## Crystals with the rock-salt structure: volume per atom, elastic constant C12, density and shear modulus

Below are volume per atom, elastic constant C12, density and shear modulus of 15 crystals with the rock-salt structure. All values were calculated with CHGNet 0.3.0 using the chgnet package.

<table>
<tr><th>crystal</th><th>volume per atom (Å³)</th><th>C12 (GPa)</th><th>density (g/cm³)</th><th>shear modulus (GPa)</th></tr>
<tr><td>AlN</td><td>8.40</td><td>169.02</td><td>4.053</td><td>136</td></tr>
<tr><td>CrN</td><td>8.99</td><td>111.17</td><td>6.093</td><td>45</td></tr>
<tr><td>MoC</td><td>10.49</td><td>289.15</td><td>8.541</td><td>14</td></tr>
<tr><td>HfN</td><td>11.64</td><td>209.96</td><td>13.733</td><td>45</td></tr>
<tr><td>ZrN</td><td>12.28</td><td>185.07</td><td>7.112</td><td>48</td></tr>
<tr><td>HfC</td><td>12.57</td><td>169.82</td><td>12.583</td><td>90</td></tr>
<tr><td>InN</td><td>13.20</td><td>81.83</td><td>8.105</td><td>34</td></tr>
<tr><td>NaH</td><td>14.05</td><td>23.95</td><td>1.418</td><td>11</td></tr>
<tr><td>HgO</td><td>15.07</td><td>139.91</td><td>11.932</td><td>6</td></tr>
<tr><td>ThN</td><td>17.29</td><td>164.73</td><td>11.815</td><td>56</td></tr>
<tr><td>LaN</td><td>18.57</td><td>132.51</td><td>6.836</td><td>36</td></tr>
<tr><td>YP</td><td>22.87</td><td>59.07</td><td>4.352</td><td>24</td></tr>
<tr><td>SnSe</td><td>27.84</td><td>42.87</td><td>5.896</td><td>3</td></tr>
<tr><td>YBi</td><td>31.98</td><td>36.40</td><td>7.733</td><td>13</td></tr>
<tr><td>PbTe</td><td>35.52</td><td>31.50</td><td>7.825</td><td>4</td></tr>
</table>

MoC has the highest elastic constant C12 in the table, 289.15 GPa, and NaH the lowest, 23.95 GPa. Crystals with a larger volume per atom mostly have a lower elastic constant C12. Counterexample: HfC, volume per atom 12.57 Å³, elastic constant C12 169.82 GPa, against CrN, volume per atom 8.99 Å³, elastic constant C12 111.17 GPa. The volume per atom is larger for HfC, the elastic constant C12 higher.